Electron affinity and ionisation energy of sheets that contain sulfur

The electron affinity and ionisation energy below were calculated for 9 sheets that contain sulfur with LDA, using GPAW 26.7.0 with local orbitals. Before these calculations, the crystal structures had been relaxed with rev-vdW-DF2.

\begin{tabular}{lrrr}
\hline
crystal & form & electron affinity (eV) & ionisation energy (eV) \\
\hline
Sc2Ge2S5 & 2 layers & 5.3 & 6.29 \\
WS2 & single layer & 4.0 & 5.95 \\
WMoS4 & 2 layers & 4.5 & 5.70 \\
Al2Ge2S5 & single layer & 5.5 & 5.57 \\
GeS & 3 layers & 3.8 & 5.10 \\
GeSnS2 & single layer & 4.1 & 5.10 \\
Ge2SeS & 3 layers & 3.9 & 4.92 \\
Ge4TeSeS2 & single layer & 3.7 & 4.78 \\
SnS & 5 layers & 3.8 & 4.63 \\
\hline
\end{tabular}

Crystals with a larger electron affinity mostly have a higher ionisation energy as well. One exception is Al2Ge2S5 compared with WS2: a larger electron affinity (5.5 eV against 4.0 eV), but a lower ionisation energy (5.57 eV against 5.95 eV).